The values below are calculated with PBE in VASP 6.6.1 and cover the work function, mean nearest-neighbour distance and surface energy of 20 films that contain aluminium.

| crystal | crystal structure | film | work function (eV) | mean nearest-neighbour distance (Å) | surface energy (J/m²) |
|---|---|---|---|---|---|
| MgAl(10-10) | R-3m | 4.4 Å | 3.91 | 2.89 | 0.8 |
| MgAl2(100) | Cmcm | 6.2 Å | 4.12 | 2.88 | 0.9 |
| Al3Ag(111) | Cu3Au type | 9.4 Å | 4.08 | 2.86 | 0.6 |
| TiAl2(001) | I4_1/amd | 17.9 Å | 4.26 | 2.73 | 1.6 |
| AlAg(10-11) | R-3m | 7.7 Å | 4.06 | 2.69 | 0.8 |
| Al12Mo(001) | Im-3 | 3.8 Å | 4.17 | 2.69 | 1.2 |
| TiAl6W(010) | C2/m | 7.6 Å | 4.38 | 2.67 | 1.8 |
| AlMo(100) | Cmmm | 9.9 Å | 3.94 | 2.66 | 2.2 |
| AlCu(11-20) | R-3m | 8.3 Å | 4.46 | 2.57 | 1.1 |
| Al3InCu2(110) | Fmm2 | 4.4 Å | 4.30 | 2.53 | 0.9 |
| AlNiPdBi(100) | Pmn2_1 | 8.3 Å | 4.34 | 2.52 | 0.9 |
| Al3Cu2(10-11) | R-3m | 9.8 Å | 4.23 | 2.52 | 1.0 |
| Al3Co(110) | P4/mmm | 5.8 Å | 4.45 | 2.52 | 1.6 |
| Al2NiCu2Ag(110) | P4mm | 6.4 Å | 4.57 | 2.52 | 1.1 |
| AlNiCu(010) | Imm2 | 5.0 Å | 4.41 | 2.48 | 1.8 |
| TiAlCoNi(110) | P4mm | 4.2 Å | 4.44 | 2.42 | 1.6 |
| AlNiPtAs(100) | Pmn2_1 | 5.6 Å | 4.83 | 2.40 | 1.2 |
| Al4Ni3(001) | C2/m | 9.1 Å | 4.44 | 2.40 | 1.4 |
| AlCo2Si2(0001) | P-3m1 | 4.6 Å | 5.10 | 2.34 | 1.5 |
| AlCoNi(110) | half-Heusler | 7.8 Å | 4.60 | 2.32 | 1.4 |

The mean nearest-neighbour distance ranges from 2.32 Å for AlCoNi(110) to 2.89 Å for MgAl(10-10). The mean nearest-neighbour distance and the work function run in opposite directions, with a larger mean nearest-neighbour distance generally going with a smaller work function. TiAl2(001) departs from this trend: its mean nearest-neighbour distance is larger than that of AlMo(100) (2.73 Å against 2.66 Å), yet its work function is larger (4.26 eV against 3.94 eV). TiAl6W(010) also departs from the trend. It has the larger mean nearest-neighbour distance (2.67 Å against 2.52 Å for Al3Cu2(10-11)), yet its work function is larger (4.38 eV against 4.23 eV).